**Crystals that contain palladium: calculated formation energy, density and volume per atom**

For 10 crystals that contain palladium, the table gives the formation energy, density and volume per atom as we calculate them with PET-MAD-S 1.6, using UPET. The column of mean atomic masses needs no calculation, since the formula fixes it.

```
crystal	structure	formation energy (eV/atom)	density (g/cm³)	mean atomic mass (u)	volume per atom (Å³)
V3Pd	Pm-3n	-0.13	7.890	64.8	13.640
Zn2PdPt	Pmmm	-0.63	12.776	108.1	14.046
MgPd3	I4/mmm	-0.46	9.349	85.9	15.255
NbPd3	I4/mmm	-0.44	11.187	103.0	15.295
Pd2Pt4Ge3	Amm2	-0.43	14.476	134.6	15.435
InPd4Ge	P-6m2	-0.44	10.711	102.2	15.843
AlAg2Pd	F-43m	-0.25	9.094	87.3	15.938
Cu2AuPdSn4	Pmm2	-0.12	9.308	113.2	20.188
CaZrPd4Bi2	R-3m	-0.62	9.825	121.9	20.598
PdPtBr8	Imm2	-0.38	5.682	94.1	27.491
```

Pd2Pt4Ge3 has the highest density in the table, 14.476 g/cm³, and PdPtBr8 has the lowest density, 5.682 g/cm³. The density tends to rise with the mean atomic mass: where the mean atomic mass is higher, the density is mostly higher too.

Cu2AuPdSn4 and InPd4Ge go against this tendency. The mean atomic mass of Cu2AuPdSn4 is higher (113.2 u against 102.2 u), yet its density is lower (9.308 g/cm³ against 10.711 g/cm³). Cu2AuPdSn4 is less dense than InPd4Ge despite its heavier atoms. The reason is the volume per atom, which is 20.188 Å³ for Cu2AuPdSn4 and 15.843 Å³ for InPd4Ge. A second exception involves CaZrPd4Bi2 and Zn2PdPt: CaZrPd4Bi2 has the higher mean atomic mass (121.9 u against 108.1 u), yet its density is lower than that of Zn2PdPt (9.825 g/cm³ against 12.776 g/cm³). Density divides mean atomic mass by volume per atom, and CaZrPd4Bi2 loses on volume: 20.598 Å³ against 14.046 Å³ for Zn2PdPt. That is why it is less dense despite its heavier atoms.